Values of gap between filled and empty levels, maximum shift of a host atom and outward shift of the neighbours in point defects in crystals that contain oxygen

All values in the table were calculated with r2SCAN using VASP. They cover the gap between filled and empty levels, maximum shift of a host atom and outward shift of the neighbours of 8 point defects in crystals that contain oxygen.

```
crystal   crystal structure                                     defect  gap between filled and empty levels (eV)  max. shift of a host atom (Å)  mean outward shift of neighbours (Å)
MgZnO2                 R-3m               Zn vacancy, cell of 27 atoms                                      0.00                          0.139                                 0.136
SrTiO3     cubic perovskite               Sr vacancy, cell of 39 atoms                                      0.00                          0.079                                 0.079
MnO2                 P4_2nm               Mn vacancy, cell of 35 atoms                                      0.00                          0.185                                 0.113
GeO2               P4_2/mnm               Ge vacancy, cell of 23 atoms                                      0.00                          0.084                                 0.075
Y2ScAlO6                R-3                Y vacancy, cell of 39 atoms                                      0.36                          0.318                                 0.183
GaInO3                  R3c        Ga-on-In antisite, cell of 40 atoms                                      2.35                          0.163                                -0.117
Mg2SiO4              spinel                O vacancy, cell of 27 atoms                                      3.06                          0.088                                -0.088
Si3SnO8                Immm  O vacancy (site 2 of 3), cell of 35 atoms                                      3.59                          0.810                                -0.177
```

Where the outward shift of the neighbours is larger, the gap between filled and empty levels is usually smaller. Compare the Y vacancy in Y2ScAlO6 and the Sr vacancy in SrTiO3: outward shift of the neighbours 0.183 Å and 0.079 Å, gap between filled and empty levels 0.36 eV and 0.00 eV. Despite the larger outward shift of the neighbours, the Y vacancy in Y2ScAlO6 has the larger gap between filled and empty levels.